Listed below are 12 films with (010) faces with their mean nearest-neighbour distance, minimum direct gap, surface energy and electron affinity, as calculated with HSE06 in VASP.

```
crystal             crystal structure    film  mean nearest-neighbour distance (Å)  minimum direct gap (eV)  surface energy (J/m²)  electron affinity (eV)
ZnInAgTe3(010)                     Cm   8.9 Å                               2.6768                     2.03                    0.2                   3.588
Cu2SiSeS2(010)                   Imm2  22.0 Å                               2.1965                     1.43                    0.3                   3.872
KTlO(010)                        C2/m   5.4 Å                               2.3312                     1.53                    0.3                   2.054
Al4Sb2AsP(010)                     Cm   4.1 Å                               2.4078                     2.53                    0.6                   3.506
AlGa2As2P(010)                   Imm2  17.8 Å                               2.3926                     2.18                    0.7                   4.036
Al3Ga3Sb2As3P(010)                 Cm   6.1 Å                               2.4526                     1.14                    0.7                   4.676
Al4GaAsP4(010)                     Cm   5.8 Å                               2.3452                     1.29                    1.0                   4.907
CaAl2O4(010)                   P2_1/m   9.4 Å                               1.9329                     5.35                    1.0                   1.019
Al2BAs3(010)                     Imm2  17.1 Å                               2.2199                     1.51                    1.0                   3.837
NbAlO4(010)                  P2_12_12   9.9 Å                               1.8512                     3.97                    1.2                   3.677
InAlN2(010)                    Pna2_1  16.6 Å                               1.9272                     2.55                    1.9                   3.683
SiGeN2O(010)                       Cc  11.3 Å                               1.6768                     4.01                    2.0                   3.469
```

The table showed a tendency for crystals of larger minimum direct gap to have a smaller electron affinity. The tendency did not hold for NbAlO4(010) and KTlO(010). With a larger minimum direct gap (3.97 eV against 1.53 eV), NbAlO4(010) nevertheless had the larger electron affinity of the two (3.677 eV against 2.054 eV). No crystal in the table exceeded Al4GaAsP4(010) in electron affinity, which came to 4.907 eV, and none fell below CaAl2O4(010), at 1.019 eV.